## Crystals of space group Cmmm: density and formation energy

The table below lists the density and formation energy of 7 crystals of space group Cmmm, all calculated with PBE in SIESTA.

```
crystal	density (g/cm³)	formation energy (eV/atom)
TaWSi4	9.286	-0.37
Re3MoO12	6.482	-1.82
Al8Ni5Cu2Ir	6.826	-0.60
VCoO4	5.150	-1.76
NbAg	9.341	0.25
TiSi2SnO8	4.894	-2.29
SrLi2TaNbSe7	5.421	-0.95
```

The highest density in the table belongs to NbAg (9.341 g/cm³), the lowest to TiSi2SnO8 (4.894 g/cm³). Crystals with a higher density tend to have a higher formation energy as well, although the trend is not without exceptions.

Re3MoO12 and VCoO4 show that the rule can fail. The density is higher for Re3MoO12 (6.482 g/cm³) than for VCoO4 (5.150 g/cm³), whereas the formation energy is lower for Re3MoO12 (-1.82 eV/atom) than for VCoO4 (-1.76 eV/atom). The mean density is 5.509 g/cm³ for the 3 crystals that contain oxygen and 7.718 g/cm³ for all other crystals in the table. Because PBE usually gives slightly larger volumes than measured, the densities obtained with it are slightly too low.